Calculated surface energy, electron affinity and ionisation energy of films with (110) faces

This table holds calculated surface energy, electron affinity and ionisation energy of 9 films with (110) faces. Method: PBE, program: VASP.

```
crystal,crystal structure,film,surface energy (J/m²),electron affinity (eV),ionisation energy (eV)
Sn4PbTe4Se(110),I4mm,12.8 Å,0.06,3.70,4.21
ZnCdSb4(110),F222,6.9 Å,0.41,4.36,4.41
Pb2SeS(110),P4/mmm,12.2 Å,0.15,3.29,4.47
HfGeTe4(110),Cmc2_1,7.7 Å,0.48,4.29,4.77
CsI(110),rock salt,8.3 Å,0.14,1.76,4.96
AlAs(110),zinc blende,18.2 Å,0.72,4.34,5.31
NaCl(110),rock salt,4.0 Å,0.27,2.06,6.55
TiO2(110),rutile,9.9 Å,0.69,6.02,7.37
CsRbGeF6(110),F-43m,9.5 Å,0.13,2.32,8.15
```

The highest surface energy belongs to AlAs(110) (0.72 J/m²), the lowest to Sn4PbTe4Se(110) (0.06 J/m²). Crystals with a higher surface energy mostly have a larger electron affinity as well. NaCl(110) does not fit this trend. Its surface energy is higher than that of Sn4PbTe4Se(110) (0.27 J/m² against 0.06 J/m²), yet its electron affinity is smaller (2.06 eV against 3.70 eV).